### A look at volume per atom and effective hole mass in crystals of three elements

The following table brings together 11 crystals of three elements, with volume per atom and effective hole mass for each, as calculated with PBEsol in the program VASP 6.6.1.

```
crystal            volume per atom (Å³)  hole mass (mₑ)
K4CdP2 (R-3m)                     35.12           2.226
ZrSnO4 (Cmmm)                     12.53           1.686
HfTiS4 (I4_1/amd)                 21.57           0.862
LiSe2C (P2_1/c)                   20.00           0.823
Al7GaN8 (P3m1)                    10.58           0.794
Hg6Si2O7 (C2/m)                   16.85           0.737
AgHS (Pmc2_1)                     16.45           0.589
GeSn3Se8 (C2)                     29.55           0.356
Lu2InN3 (I4/mmm)                  12.86           0.333
Zn2TeS (Cm)                       23.38           0.247
Zn6Te5Se (P31m)                   27.00           0.223
```

The largest volume per atom in the table belongs to K4CdP2, at 35.12 Å³, while Al7GaN8 sits at the other end with 10.58 Å³. In this set of crystals, the effective hole mass does not appear to depend in any clear way on the volume per atom. A mean volume per atom of 25.52 Å³ for the 3 crystals that contain selenium stands against 18.67 Å³ for all the others.